Exercise: maximum atomic spin moment and maximum gap near the Fermi level for point defects in crystals that contain sulfur

The table holds calculated maximum atomic spin moment and maximum gap near the Fermi level for 9 point defects in crystals that contain sulfur. The method was r2SCAN, and the program was GPAW 26.7.0.

| crystal | crystal structure | defect | max. spin moment of an atom (μB) | max. gap near the Fermi level (eV) |
|---|---|---|---|---|
| Rb4MoS4 | P-43m | S vacancy, cell of 35 atoms | 1.790 | 0.6 |
| Hf2SN2 | P-3m1 | V-doped, cell of 30 atoms | 1.024 | 0.4 |
| AgGaS2 | I-42d | 25% Pt | 0.528 | 0.2 |
| Ga2TeS2 | I4_1md | As-doped, cell of 30 atoms | 0.321 | 1.2 |
| SnS2 | Fd-3m | 6.25% Cu | 0.297 | 0.6 |
| CdS | wurtzite | Au-doped, cell of 36 atoms | 0.268 | 1.1 |
| Li3NbS4 | P-43m | 25% As | 0.263 | 2.0 |
| BeS | zinc blende | Be vacancy, cell of 53 atoms | 0.220 | 3.1 |
| TiSnS4 | I-4 | Ga-doped, cell of 30 atoms | 0.098 | 1.4 |

The Be vacancy in BeS has the largest maximum gap near the Fermi level in the table, 3.1 eV. The smallest maximum gap near the Fermi level belongs to AgGaS2 with 25% Pt, with 0.2 eV. Sort the crystals by maximum atomic spin moment. The maximum gap near the Fermi level then mostly falls. So a larger maximum atomic spin moment tends to mean a smaller maximum gap near the Fermi level. The S vacancy in Rb4MoS4 has a larger maximum atomic spin moment than AgGaS2 with 25% Pt (1.790 μB against 0.528 μB). Yet its maximum gap near the Fermi level is larger: 0.6 eV against 0.2 eV.